For 15 tin-doped crystals that contain phosphorus, the substitution energy, change in volume per atom and distance to the site's neighbours were calculated in UPET with PET-OMat-S, and the table collects the results.

```
crystal	crystal structure	defect	substitution energy (eV)	change in volume (%)	mean distance to neighbours (Å)
In2AsP	R3m	Sn-doped, cell of 28 atoms	0.38	0.5	2.63
Al2GaInP4	P-42m	Sn-doped, cell of 32 atoms	0.52	-0.1	2.53
AlGaSbP	R3m	Sn-doped, cell of 28 atoms	0.79	1.9	2.72
GaP	wurtzite	Sn-doped, +0.75% biaxial strain in the (0001) plane, cell of 36 atoms	1.07	0.6	2.53
Al4As3P	R3m	Sn-doped, +3% biaxial strain in the (0001) plane, cell of 32 atoms	1.22	0.7	2.63
Al2Ga5As6P	R3m	Sn-doped, cell of 42 atoms	1.24	1.5	2.64
CdGeP2	I-42d	Sn-doped, cell of 32 atoms	1.25	2.4	2.69
Al3AsP2	Imm2	Sn-doped, cell of 30 atoms	1.36	1.3	2.58
AlGaPN	P3m1	Sn-doped, cell of 36 atoms	1.64	1.7	2.17
AlInAsP	Pm	Sn-doped, cell of 24 atoms	1.79	2.2	2.70
GaInP2	Pm	Sn-doped, cell of 24 atoms	1.86	3.1	2.66
AlGa2AsP2	P3m1	Sn-doped, cell of 24 atoms	2.20	2.3	2.61
B3AsP2	Imm2	Sn-doped, cell of 30 atoms	2.24	2.0	2.22
AlGa2PN2	Cm	Sn-doped, cell of 36 atoms	2.90	9.8	2.62
Zn2PN3	Cmc2_1	Sn-doped, cell of 36 atoms	3.87	4.2	2.03
```

As a tendency, crystals with a larger change in volume per atom also showed a higher substitution energy. This did not hold for Sn-doped AlGaSbP and Sn-doped Al3AsP2. Sn-doped AlGaSbP had a larger change in volume per atom (1.9 %, against 1.3 % for Sn-doped Al3AsP2), and yet its substitution energy was lower: 0.79 eV against 1.36 eV. A further exception appeared when Sn-doped CdGeP2 was compared with Sn-doped B3AsP2. Despite the larger change in volume per atom of Sn-doped CdGeP2 (2.4 %, against 2.0 % for Sn-doped B3AsP2), the substitution energy of Sn-doped CdGeP2 came out lower: 1.25 eV for Sn-doped CdGeP2 and 2.24 eV for Sn-doped B3AsP2. For the crystals that contain nitrogen, 3 in all, the mean change in volume per atom came to 5.2 %. The others averaged 1.5 %. The change in volume per atom ranged from −0.1 % for Sn-doped Al2GaInP4 to 9.8 % for Sn-doped AlGa2PN2. We considered neutral defects only, and their energies refer to the pure elements as the source and sink of atoms.